Crystals of four elements compared by band gap and effective hole mass

VASP calculations with revTPSS give the band gap and effective hole mass of the 6 crystals of four elements listed here. Structures were relaxed beforehand with PBEsol. Mean atomic masses derive from the chemical formulas, not from the calculations.

| crystal | structure | band gap (eV) | mean atomic mass (u) | hole mass (mₑ) |
|---|---|---|---|---|
| Al2InAs2P | I-4m2 | 1.4 | 58 | 0.228 |
| AlGa2P2N | I-4m2 | 0.7 | 40 | 0.272 |
| Sc3AlIn2N6 | P3m1 | 0.7 | 40 | 0.529 |
| Ba2HfTiO6 | P4/mmm | 2.4 | 60 | 1.153 |
| HfTi2SiO8 | Pmm2 | 1.8 | 36 | 1.862 |
| Lu2AlGaO6 | C2/m | 3.7 | 54 | 2.518 |

A larger effective hole mass tends to go with a larger band gap. Counter to this, the band gap of Sc3AlIn2N6 (0.7 eV) is smaller than that of Al2InAs2P (1.4 eV), although Sc3AlIn2N6 has the larger effective hole mass (0.529 mₑ against 0.228 mₑ).